This table covers 8 crystals of two elements. It gives their maximum atomic spin moment and degree of spin polarisation near the Fermi level, calculated with revTPSS. The program was VASP. The atomic positions and cells were relaxed with PBE before this step. Mean atomic mass comes from the chemical formula alone, not from the calculations.

```
crystal	structure	max. spin moment of an atom (μB)	degree of spin polarisation (%)	mean atomic mass (u)
NiRu	P3m1	0.441	11	79.9
TaCo2	cubic Laves	0.400	28	99.6
Co2Mo	cubic Laves	1.168	29	71.3
Fe5Pd	P-3m1	2.841	63	64.3
Fe5Ni	P-3m1	2.619	67	56.3
FeCo	R-3m	2.589	68	57.4
Fe2Ni3	P-3m1	2.585	69	57.6
Fe5Pt3	Im-3m	2.996	77	108.1
```

Of all entries, Fe5Pt3 has the highest degree of spin polarisation near the Fermi level: 77 %. At the other end is NiRu, with 11 %. As a rule, the degree of spin polarisation near the Fermi level is higher where the maximum atomic spin moment is larger. The rule is not strict. An exception: Fe5Pd has a larger maximum atomic spin moment than Fe2Ni3 (2.841 μB against 2.585 μB). Its degree of spin polarisation near the Fermi level is lower all the same (63 % against 69 %). Of the crystals listed, 5 contain iron. Mean degree of spin polarisation near the Fermi level: 69 %. Mean for the remainder: 23 %.